### Lattice parameter c, minimum direct gap and transverse speed of sound in a set of crystals of space group Pmm2

Here I report calculated lattice parameter c, minimum direct gap and transverse speed of sound for 13 crystals of space group Pmm2. All values come from r2SCAN calculations carried out in VASP.

| crystal | c (Å) | minimum direct gap (eV) | transverse speed of sound (km/s) |
|---|---|---|---|
| AlGaIn2Sb4 | 6.3658 | 0.44 | 2.262 |
| Cd4Te3S | 6.3411 | 0.93 | 1.643 |
| Cd4TeSe3 | 6.2232 | 0.84 | 1.643 |
| In4SbAsP2 | 6.1096 | 0.16 | 2.372 |
| CdHgSeS | 6.0149 | 0.31 | 1.518 |
| Al4Sb3P | 5.9827 | 0.97 | 3.057 |
| MgCdSeS | 5.8663 | 2.16 | 2.095 |
| GaInAsP | 5.8215 | 0.72 | 2.825 |
| AlInAsP | 5.7929 | 1.57 | 3.023 |
| Ga4SbAs3 | 5.7675 | 0.44 | 2.860 |
| Al4SbAs2P | 5.7291 | 1.08 | 3.460 |
| Ga4As3P | 5.6041 | 1.23 | 3.180 |
| BaCaHf2O6 | 4.1533 | 4.51 | 3.412 |

At the upper end of the transverse speed of sound values lies Al4SbAs2P with 3.460 km/s. At the lower end lies CdHgSeS with 1.518 km/s. A higher transverse speed of sound mostly goes along with a smaller lattice parameter c in this set. An exception: AlGaIn2Sb4 has a higher transverse speed of sound than CdHgSeS (2.262 km/s against 1.518 km/s), yet its lattice parameter c of 6.3658 Å is larger than the 6.0149 Å of CdHgSeS.